# Results for crystals of two elements: products of resistivity and mean free path

For 8 crystals of two elements, the products of resistivity and mean free path were calculated with LDA, using SIESTA. The values are collected below. Structural relaxation was done first, with PBEsol, and the calculations here were run on the resulting structures. Mean atomic masses are given for comparison. They follow from the formula and are not an output of the calculations.

| crystal | structure | mean atomic mass (u) | resistivity × mean free path (×10⁻¹⁶ Ω m²) |
|---|---|---|---|
| ZnTl3 | Imm2 | 169.63 | 11.6 |
| AuPd | P4/mmm | 151.69 | 9.2 |
| RhIr | P4/mmm | 147.56 | 3.6 |
| HfCl2 | fluorite | 83.13 | 12.0 |
| ZrC | rock salt | 51.62 | 30.3 |
| LiCu | P4/mmm | 35.24 | 8.2 |
| Na2Li | Cmcm | 17.64 | 13.5 |
| NaLi5 | P-62m | 9.62 | 11.1 |

There is no clear connection here between the mean atomic mass and the product of resistivity and mean free path. The largest product of resistivity and mean free path in the set belongs to ZrC at 30.3 ×10⁻¹⁶ Ω m², the smallest to RhIr at 3.6 ×10⁻¹⁶ Ω m².